Using SIESTA 5.4.2 with optB88-vdW, distance to the site's neighbours and change in volume per atom were computed for 7 point defects in crystals that contain aluminium, and these values make up the table below.

| crystal | crystal structure | defect | mean distance to neighbours (Å) | change in volume (%) |
|---|---|---|---|---|
| AlGa3P2N2 | P3m1 | 25% S | 2.441 | 9.1 |
| AlInAs2 | P-4m2 | 25% Sn | 2.737 | 2.1 |
| Al3Ir | P6_3/mmc | 25% Pt | 2.725 | 0.7 |
| AlGa4In2Sb7 | R3m | 4.76% Se | 2.743 | 0.0 |
| Al2Pt | antifluorite | 25% Zn | 2.610 | -0.2 |
| AlInCu | Amm2 | 25% Hg | 3.090 | -1.2 |
| AlInSbP | Cm | Fe-doped, cell of 24 atoms | 2.430 | -1.4 |

Of all entries, AlGa3P2N2 with 25% S shows the largest change in volume per atom (9.1 %), while Fe-doped AlInSbP shows the smallest (-1.4 %). No clear connection between distance to the site's neighbours and change in volume per atom can be read from these values.